The following table holds 10 crystals that contain oxygen together with their density, effective electron mass and effective hole mass, all calculated by me with r2SCAN in VASP.

```
crystal,structure,density (g/cm³),electron mass (mₑ),hole mass (mₑ)
MgTi2ZnO6,C2/c,3.81,2.506,3.54
HfTi2SiO8,Pmmm,5.74,1.011,2.29
TaNbAg2O6,C2,6.11,0.815,1.34
Si6GeSnO16,C2/m,5.02,0.442,1.29
LaGeNO2,I2_12_12_1,7.36,0.347,1.27
PbZrO3,P4mm,7.90,0.336,0.61
MgZn2CdSi2O8,C2/m,5.26,0.330,1.12
ZrHfPb2O6,P4mm,9.00,0.329,0.60
Al2CdS2O2,Imma,4.36,0.313,0.57
Mg2Zn3Cd3O8,Pm,5.49,0.195,0.60
```

The density is highest for ZrHfPb2O6, with 9.00 g/cm³, and lowest for MgTi2ZnO6, with 3.81 g/cm³. I looked for a connection between the density and the effective hole mass but see none that is clear.